The densities of states near the Fermi level of 7 crystals of space group P3m1 were calculated with LDA. The program was GPAW 26.7.0. The results are in the table. The structures used here come from an earlier relaxation with rev-vdW-DF2. The mean atomic mass does not come from the calculations. It is found from the formula alone.

<table>
<tr><th>crystal</th><th>DOS within 0.2 eV of the Fermi level (states/eV per atom)</th><th>mean atomic mass (u)</th></tr>
<tr><td>TiTaTe3Se</td><td>0.718</td><td>115.1</td></tr>
<tr><td>ScGe2AsO5</td><td>0.295</td><td>38.3</td></tr>
<tr><td>ScGe2SbO5</td><td>0.240</td><td>43.6</td></tr>
<tr><td>VPtSe3S</td><td>0.476</td><td>85.8</td></tr>
<tr><td>ZrWSnTe6</td><td>0.542</td><td>128.8</td></tr>
<tr><td>ScGe2BiO5</td><td>0.249</td><td>53.2</td></tr>
<tr><td>CrSbS3</td><td>0.465</td><td>54.0</td></tr>
</table>

The density of states near the Fermi level and the mean atomic mass mostly rise together. A crystal with a higher density of states near the Fermi level usually has a higher mean atomic mass. TiTaTe3Se has a higher density of states near the Fermi level than ZrWSnTe6 (0.718 states/eV per atom against 0.542 states/eV per atom). Yet its mean atomic mass is lower: 115.1 u against 128.8 u. Take the 3 crystals that contain germanium. Their density of states near the Fermi level is 0.261 states/eV per atom on average. The remaining crystals average 0.550 states/eV per atom.